**Crystals that contain cobalt: formation energy and net spin moment per atom**

Here we collect 8 crystals that contain cobalt together with their formation energy and net spin moment per atom. Every value was calculated with PBE, using VASP 6.6.1.

```
crystal       structure  formation energy (eV/atom)  net moment per atom (μB)
HfCo2Ge2           Pbcm                       -0.45                      0.00
ScCo3Rh3P4        P-6m2                       -0.79                      0.00
Co7NiP4              Pm                       -0.55                      0.00
Al7Co4Cu3          P3m1                       -0.09                      0.22
CoNiCuRh             Cm                        0.09                      0.81
FeCo3             P-6m2                        0.05                      1.81
LuCoGe3            Cmmm                       -0.47                      0.00
Al5CoNiPt2Ru       Amm2                       -0.79                      0.12
```

If we compare two crystals, the one with the larger net spin moment per atom will in most cases also have the higher formation energy. Al5CoNiPt2Ru and HfCo2Ge2 go against the tendency. Although the net spin moment per atom of Al5CoNiPt2Ru is larger (0.12 μB versus 0.00 μB), its formation energy is lower than that of HfCo2Ge2 (-0.79 eV/atom versus -0.45 eV/atom).